The table below collects the calculated band gaps of 10 crystals of space group Pm that contain nitrogen, obtained with HSE06 in VASP. The structures used here had been relaxed beforehand with r2SCAN. Mean atomic masses are taken from the formula rather than from the calculations.

```
crystal        band gap (eV)  mean atomic mass (u)
Al3InSbN3              0.000                 44.94
Al2Ga2SbN3             0.000                 44.65
Al3InPN3               0.723                 33.60
Sc3GaIn2As2N8          0.975                 43.51
Al4PN3                 1.509                 22.62
AlGaIn2N4              1.787                 47.80
AlGa4In3N8             1.927                 47.65
B4PN3                  1.928                 14.53
Sc3Ga3In2N8            2.408                 42.86
Sc2AlIn3N6             2.850                 45.45
```

For AlGa4In3N8 and B4PN3, the band gap is close (1.927 eV and 1.928 eV), whereas the mean atomic mass is not (47.65 u and 14.53 u). No clear connection between the band gap and the mean atomic mass appears in these data. Splitting the table, the 3 crystals that contain scandium average 2.078 eV in band gap, and the rest 1.125 eV.